Below, 6 crystals of two elements with their maximum atomic spin moment, Fermi velocity and volume per atom, each value calculated at the PBE level in VASP 6.6.1.

\begin{tabular}{lrrr}
\hline
crystal & max. spin moment of an atom (μB) & mean Fermi velocity (×10⁵ m/s) & volume per atom (Å³) \\
\hline
FeSi (P6\_3/mmc) & 1.5 & 2.8 & 15.5 \\
FeS (P4/nmm) & 1.4 & 2.8 & 15.5 \\
Fe2Pd (P-3m1) & 2.8 & 2.6 & 13.4 \\
MnSe (rock salt) & 4.2 & 5.2 & 19.5 \\
FeCo (Cmme) & 2.5 & 2.8 & 11.4 \\
MnAu2 (I4/mmm) & 3.9 & 7.9 & 16.9 \\
\hline
\end{tabular}

Crystals with a larger volume per atom tend to have a higher Fermi velocity as well, though not without exceptions. Fe2Pd and FeCo do not fit the tendency. The volume per atom of Fe2Pd is larger (13.4 Å³ against 11.4 Å³), while its Fermi velocity is lower (2.6 ×10⁵ m/s against 2.8 ×10⁵ m/s). Volume per atom ranges from 11.4 Å³ for FeCo to 19.5 Å³ for MnSe.